## Table of band gap, effective electron mass and lattice parameter a for crystals of space group I-42m that contain oxygen

The table lists the band gap, effective electron mass and lattice parameter a of 9 crystals of space group I-42m that contain oxygen, calculated with PBEsol in CP2K.

```
crystal,band gap (eV),electron mass (mₑ),a (Å)
HfSn3O8,1.5,0.20,5.0943
Na3NbO8,2.7,2.23,6.2288
Li3NbO8,2.3,0.86,5.6473
Rb2KNbO8,2.8,2.22,7.0354
NaLaSn2O6,1.5,0.27,5.6557
Zr3HfO8,4.1,0.78,5.0738
Rb2KVO8,1.1,3.42,6.9386
Rb2KTaO8,3.0,1.43,7.0405
NaLaHf2O6,4.0,0.91,5.6274
```

A larger effective electron mass mostly goes with a larger lattice parameter a. An exception is seen for Na3NbO8 and Rb2KTaO8: Na3NbO8 has the larger effective electron mass of the two (2.23 mₑ against 1.43 mₑ), yet its lattice parameter a is smaller (6.2288 Å against 7.0405 Å). Of the crystals listed, Rb2KTaO8 has the largest lattice parameter a, at 7.0405 Å, and Zr3HfO8 the smallest, at 5.0738 Å.